Calculated band gap on the k-point mesh and net spin moment per atom outside the frozen 4f shells for crystals that contain neodymium

This table collects calculated band gap on the k-point mesh and net spin moment per atom outside the frozen 4f shells for 10 crystals that contain neodymium, obtained with r2SCAN in VASP. Before these calculations, the structures were relaxed with a different method, PBE+U. A gap below 0.1 eV counts as zero.

```json
[
  {"crystal": "Sr2NdNi3O8", "structure": "P4/mmm", "gap on the k-point mesh (eV)": 0.0, "net moment per atom, without frozen 4f (μB)": 0.212},
  {"crystal": "NdMn7O12", "structure": "Im-3", "gap on the k-point mesh (eV)": 0.0, "net moment per atom, without frozen 4f (μB)": 1.400},
  {"crystal": "NdTbCo2O6", "structure": "Pmc2_1", "gap on the k-point mesh (eV)": 0.0, "net moment per atom, without frozen 4f (μB)": 0.400},
  {"crystal": "SrNdCoO4", "structure": "Cmcm", "gap on the k-point mesh (eV)": 0.0, "net moment per atom, without frozen 4f (μB)": 0.003},
  {"crystal": "NdHoNi2O6", "structure": "P4/mmm", "gap on the k-point mesh (eV)": 0.0, "net moment per atom, without frozen 4f (μB)": 0.200},
  {"crystal": "Sr3NdV2O9", "structure": "P6_3/mmc", "gap on the k-point mesh (eV)": 0.2, "net moment per atom, without frozen 4f (μB)": 0.067},
  {"crystal": "Nd2MnGaO6", "structure": "P2_1/c", "gap on the k-point mesh (eV)": 0.9, "net moment per atom, without frozen 4f (μB)": 0.400},
  {"crystal": "NdFe3B4O12", "structure": "C2", "gap on the k-point mesh (eV)": 1.6, "net moment per atom, without frozen 4f (μB)": 0.250},
  {"crystal": "Nd2CrSbO6", "structure": "I4mm", "gap on the k-point mesh (eV)": 1.9, "net moment per atom, without frozen 4f (μB)": 0.300},
  {"crystal": "NdCoSeO6", "structure": "P-31c", "gap on the k-point mesh (eV)": 2.2, "net moment per atom, without frozen 4f (μB)": 0.000}
]
```

In this table, the net spin moment per atom outside the frozen 4f shells and the band gap on the k-point mesh show no clear relation. On average, the band gap on the k-point mesh is 0.1 eV for the 3 crystals that contain strontium and 0.9 eV for the rest.